Calculated values of surface energy and band gap are given below for 9 films that contain lead. All calculations were performed with PBE in GPAW 26.7.0.

| crystal | crystal structure | film | surface energy (J/m²) | band gap (eV) |
|---|---|---|---|---|
| RhPb2(101) | I4/mcm | 6.7 Å | 0.548 | 0.0 |
| Pb2TeSe(11-20) | R-3m | 6.8 Å | 0.448 | 0.0 |
| SiPbC2(11-20) | P3m1 | 8.6 Å | 0.935 | 0.0 |
| SiGePb4(101) | P4/mmm | 12.4 Å | 0.361 | 0.0 |
| PbSe(001) | rock salt | 12.4 Å | 0.151 | 1.0 |
| SnPb2SeS2(11-20) | P3m1 | 8.5 Å | 0.190 | 1.1 |
| ZnPbSeS(10-10) | P6_3mc | 3.4 Å | 0.220 | 1.4 |
| PbSb2O6(11-20) | P-31m | 8.1 Å | 0.920 | 2.3 |
| PbAs2O6(11-20) | P-31m | 7.5 Å | 0.580 | 2.9 |

Across the table, the band gap shows no clear dependence on the surface energy.